# Volume per atom, density and formation energy for a set of crystals of space group Pmmm

This table holds 7 crystals of space group Pmmm. For each one it gives the volume per atom, density and formation energy, as calculated with SevenNet-0 in SevenNet 0.13.0.

```
crystal      volume per atom (Å³)  density (g/cm³)  formation energy (eV/atom)
Cu2AuPd6Sn3                 16.34           11.170                       -0.39
BaSrZrHfO6                  14.80            6.626                       -3.33
Ti2NClF2                    13.66            3.712                       -2.31
Fe2Ni5Cu                    11.18            8.699                        0.02
ZrSiO4                      10.84            4.680                       -2.68
HfVN2                       10.52           10.161                       -1.31
MgHfB4                       9.84            6.923                       -0.60
```

No clear pattern connects the volume per atom with the density in this table. To get the density, divide the mean atomic mass by the volume per atom. If the mass is in u and the volume in Å³, the factor 1.6605 converts the result to g/cm³. The volume per atom is largest for Cu2AuPd6Sn3 (16.34 Å³) and smallest for MgHfB4 (9.84 Å³).

Not every crystal here may be possible to make. Calculations of this kind cannot tell, and some are known only on paper.